# How crystals of space group Cm differ in refractive index and mean nearest-neighbour distance

Calculations with PBE in VASP give the refractive index and mean nearest-neighbour distance of 16 crystals of space group Cm, collected in the table below.

| crystal | long-wavelength refractive index | mean nearest-neighbour distance (Å) |
|---|---|---|
| Al2SbP | 3.23 | 2.46 |
| Al2Ga2AsP3 | 3.15 | 2.39 |
| AlGaInP3 | 3.15 | 2.41 |
| Al2AsP | 2.97 | 2.41 |
| Mg3Zn2CdSe3S3 | 2.32 | 2.46 |
| GaAlN2 | 2.27 | 1.92 |
| NaZrTiBiO6 | 2.06 | 1.98 |
| AlInO3 | 2.04 | 1.92 |
| ScAlO3 | 2.01 | 1.88 |
| Sc2SiGeO7 | 1.92 | 1.76 |
| In2SiGeO7 | 1.92 | 1.77 |
| Al2GaInO6 | 1.92 | 1.87 |
| Mg3ZnO4 | 1.82 | 1.99 |
| Mg3BeO4 | 1.75 | 1.82 |
| CsLiH4SO5 | 1.56 | 1.44 |
| NaLi2C3N3O3 | 1.53 | 1.46 |

Looking at refractive index alone, Al2SbP leads with 3.23, and NaLi2C3N3O3 trails with 1.53. By and large, the larger the mean nearest-neighbour distance, the higher the refractive index.

The tendency has exceptions, among them Mg3ZnO4 and ScAlO3. Although the mean nearest-neighbour distance of Mg3ZnO4 is larger, at 1.99 Å against 1.88 Å, its refractive index is lower: 1.82 against 2.01. The 4 crystals that contain phosphorus have a mean refractive index of 3.12, the others one of 1.93.

Whether all of these crystals can be made is a question such calculations do not answer, and a few exist only on paper.